This table gives the formation energy, band gap and density of 6 crystals that contain aluminium. The figures were calculated, using r2SCAN within VASP.

| crystal | structure | formation energy (eV/atom) | band gap (eV) | density (g/cm³) |
|---|---|---|---|---|
| AlAgSeS | I2_12_12_1 | -0.83 | 2.1 | 4.5 |
| YScAl2N4 | C2/m | -1.61 | 1.2 | 4.7 |
| Al3Ga2In3N8 | P3m1 | -0.74 | 0.9 | 5.6 |
| ZrAlW2C4 | C2/m | -0.21 | 0.0 | 10.3 |
| NbAlWC | P6_3mc | -0.33 | 0.0 | 9.5 |
| Al3Sb2N | P3m1 | -0.08 | 0.0 | 4.2 |

The formation energy and the band gap tend to move in opposite directions: a higher formation energy mostly goes with a smaller band gap. One case running against this is AlAgSeS, whose formation energy (-0.83 eV/atom) exceeds that of YScAl2N4 (-1.61 eV/atom) while its band gap (2.1 eV) is larger than that of YScAl2N4 (1.2 eV).